The workflow computed mean nearest-neighbour distance and density for 15 crystals that contain nitrogen. It used PBEsol as the method and Quantum ESPRESSO as the program. The results are collected in the following table. Mean atomic masses are taken from the chemical formulas. They are not outputs of the calculations.

| crystal | mean atomic mass (u) | mean nearest-neighbour distance (Å) | density (g/cm³) |
|---|---|---|---|
| In2PN (Cm) | 69 | 2.28 | 5.7 |
| TiTaN2 (P-6m2) | 64 | 2.17 | 10.6 |
| Cr4FeRu3N2 (I4/mmm) | 60 | 2.03 | 9.1 |
| ZrHfTiRuN4 (Pm) | 59 | 2.13 | 9.4 |
| Si3Pb3N8 (C2) | 58 | 1.82 | 7.5 |
| HfTi3CN (Amm2) | 58 | 2.11 | 7.3 |
| AlGa2In9N12 (P31m) | 57 | 2.06 | 6.6 |
| GaIn4BN6 (Cm) | 52 | 1.86 | 6.9 |
| TaNb2V3N6 (P-6) | 50 | 1.97 | 8.1 |
| Ga2PN (R3m) | 46 | 2.06 | 4.9 |
| ZrTi2NbN4 (P4mm) | 42 | 2.10 | 6.8 |
| Y2ScAlN4 (P2/m) | 38 | 2.25 | 5.3 |
| MgGa2GeN4 (I-4) | 37 | 1.92 | 5.3 |
| Ti7C2N5 (C2/m) | 31 | 2.10 | 5.4 |
| AlB3As2N2 (R3m) | 30 | 1.84 | 4.5 |

The highest density in the table is that of TiTaN2, 10.6 g/cm³. The lowest is that of AlB3As2N2, 4.5 g/cm³. The mean atomic mass and the density mostly rise together. Where the mean atomic mass is higher, the density is usually higher too. In2PN and TaNb2V3N6 are an example of an exception. Although the mean atomic mass of In2PN is higher, at 69 u against 50 u, its density is lower, at 5.7 g/cm³ against 8.1 g/cm³. In2PN has the heavier atoms of the two, yet it is less dense than TaNb2V3N6. The reason is that its atoms take up more room. Its volume per atom is 20.002 Å³, against 10.298 Å³ for TaNb2V3N6. The mean density is 5.5 g/cm³ for the 3 crystals that contain aluminium and 7.2 g/cm³ for all others.